## Calculated elastic constant C33 and mean nearest-neighbour distance of crystals of space group R32

We calculated the elastic constant C33 and mean nearest-neighbour distance of 12 crystals of space group R32 with MACE-MPA-0, using MACE. The values are collected below.

| crystal | C33 (GPa) | mean nearest-neighbour distance (Å) |
|---|---|---|
| Ag5Sn | 99 | 2.976 |
| Ta3Nb3Sn2 | 232 | 2.729 |
| Hf3Nb3Si2 | 271 | 2.664 |
| AlInSe3 | 97 | 2.617 |
| Zr3CN | 330 | 2.294 |
| Zr3Hf3C2N2 | 377 | 2.274 |
| YInO3 | 181 | 2.209 |
| W2MoN3 | 975 | 2.165 |
| ZrCdO3 | 171 | 2.153 |
| ScCrO3 | 281 | 2.048 |
| VAlO3 | 297 | 1.941 |
| BaSc2B2O7 | 123 | 1.626 |

We see no clear link between the elastic constant C33 and the mean nearest-neighbour distance among these crystals.